Below you find the formation energy and volume per atom for 9 crystals of space group P2/m. The numbers are calculated values. We used r2SCAN in VASP.

```
crystal,formation energy (eV/atom),volume per atom (Å³)
TiMo3N4,-0.85,9.9
HfMo3N4,-0.81,10.4
ZrMo3N4,-0.78,10.5
Sc3AlIn2N6,-1.23,11.4
NbW3Si8,-0.34,13.7
CrNiPdPt,-0.05,13.9
Au3PdSn4,-0.23,22.2
Ge3TeSe2,-0.07,23.7
Hg6Te5Se,-0.07,29.3
```

The volume per atom spans a range from 9.9 Å³ for TiMo3N4 to 29.3 Å³ for Hg6Te5Se. In most cases a larger volume per atom goes with a higher formation energy. The tendency does not always hold. For Sc3AlIn2N6 the volume per atom is 11.4 Å³, for HfMo3N4 it is 10.4 Å³. The formation energy of Sc3AlIn2N6 is -1.23 eV/atom, which is lower than the -0.81 eV/atom of HfMo3N4. The mean volume per atom is 10.6 Å³ for the 4 crystals that contain nitrogen. It is 20.6 Å³ for all the others.